Using SIESTA 5.4.2 with optB88-vdW, the volume per atom, density and minimum direct gap were calculated for 9 crystals that contain zinc, and the table below gives the values. The mean atomic mass in the table is not a result of the calculations but follows from the formula.

```
crystal     structure  volume per atom (Å³)  density (g/cm³)  mean atomic mass (u)  minimum direct gap (eV)
ZnO          wurtzite                 12.16            5.555                 40.69                      1.0
ZnSnO2           Imma                 17.21            5.213                 54.02                      1.7
ZnCdSe2         P-4m2                 26.92            5.178                 83.93                      0.7
Zn4Se3S           R3m                 22.38            4.921                 66.31                      1.3
ZnSe         P4_2/mnm                 25.24            4.748                 72.18                      1.3
Zn5TeSe2S2      I-4m2                 23.66            4.748                 67.66                      1.0
Mg2ZnO3         P-3m1                  9.80            4.574                 27.00                      3.1
CdZnS2            R3m                 23.22            4.326                 60.48                      1.3
ZnCl2            R-3m                 21.46            3.515                 45.43                      4.3
```

Where the volume per atom is larger, the mean atomic mass is mostly higher too. For CdZnS2 and Zn4Se3S the tendency does not hold. With 23.22 Å³, the volume per atom of CdZnS2 is larger than the 22.38 Å³ of Zn4Se3S, yet its mean atomic mass, 60.48 u, is lower than 66.31 u. Taken on their own, the 3 crystals that contain oxygen give a mean volume per atom of 13.06 Å³, against 23.81 Å³ for the rest.